For this exercise we computed the distance to the site's neighbours and change in volume per atom of 7 point defects in crystals that contain lanthanum with PBEsol, using VASP, and collected the results in the following table.

```
crystal     crystal structure                      defect  mean distance to neighbours (Å)  change in volume (%)
LaFe4P12                 Im-3                      25% Ni                           2.2837                 0.499
LaCrO3                   R-3c  Sn-doped, cell of 40 atoms                           2.0460                 2.976
LaAs                rock salt  Sr-doped, cell of 54 atoms                           3.1224                 0.267
KLaIrO4                  I4mm                     12.5% N                           1.9416                 0.589
La                   P6_3/mmc                      25% Lu                           3.5318                -5.705
SrLa2Se2S2                 Cc                       25% P                           3.1399                 0.459
LaGa2Pt3               P6/mmm                    8.33% Al                           2.5504                -0.108
```

The change in volume per atom is largest for Sn-doped LaCrO3, at 2.976 %, and smallest for La with 25% Lu, at -5.705 %. On the whole, the distance to the site's neighbours falls as the change in volume per atom rises: where the change in volume per atom is larger, the distance to the site's neighbours is usually smaller. Not every pair follows the trend. Compare SrLa2Se2S2 with 25% P and LaGa2Pt3 with 8.33% Al: the change in volume per atom is 0.459 % for SrLa2Se2S2 with 25% P and -0.108 % for LaGa2Pt3 with 8.33% Al, while the distance to the site's neighbours is 3.1399 Å and 2.5504 Å, so here the distance to the site's neighbours is larger for the crystal whose change in volume per atom is larger.